Calculation of mean nearest-neighbour distance and transverse speed of sound for crystals that contain lithium

Below, 16 crystals that contain lithium are listed together with their mean nearest-neighbour distance and transverse speed of sound, which were obtained from PBEsol calculations in VASP 6.6.1.

| crystal | structure | mean nearest-neighbour distance (Å) | transverse speed of sound (km/s) |
|---|---|---|---|
| LiAlCd2Te4 | I-42m | 2.687 | 1.6 |
| Li2IBr | P4/mmm | 2.831 | 2.0 |
| Li2Zn2SbP | P-4m2 | 2.543 | 2.9 |
| Ba3SrLi4P4 | C2/m | 2.790 | 2.9 |
| Li3AgBr4 | Pm-3m | 2.767 | 1.9 |
| Ba3Li | Fm-3m | 3.972 | 1.0 |
| LiLa | P4/mmm | 3.328 | 1.6 |
| LiTlC | half-Heusler | 2.388 | 2.5 |
| LiAlSi | P4/nmm | 2.580 | 3.4 |
| LiPd | R-3m | 2.612 | 2.3 |
| NaLi3Br4 | Pm-3m | 2.785 | 2.2 |
| BaLi | CsCl type | 3.748 | 1.6 |
| LiCdN | P2_1/c | 2.078 | 2.4 |
| NaLiNb2O6 | C2/c | 1.958 | 2.5 |
| CsLiBr2 | P4/mmm | 3.348 | 1.5 |
| KLiI2 | P4/mmm | 3.294 | 1.5 |

The highest transverse speed of sound in the table is found for LiAlSi (3.4 km/s), the lowest for Ba3Li (1.0 km/s). Crystals with a larger mean nearest-neighbour distance tend to have a lower transverse speed of sound. An exception is found in Ba3SrLi4P4 and LiPd: the mean nearest-neighbour distance of Ba3SrLi4P4 is larger (2.790 Å against 2.612 Å), yet its transverse speed of sound is higher (2.9 km/s against 2.3 km/s). Although Ba3SrLi4P4 and Li3AgBr4 have almost equal mean nearest-neighbour distances (2.790 Å and 2.767 Å), their transverse speeds of sound are clearly different, at 2.9 km/s and 1.9 km/s.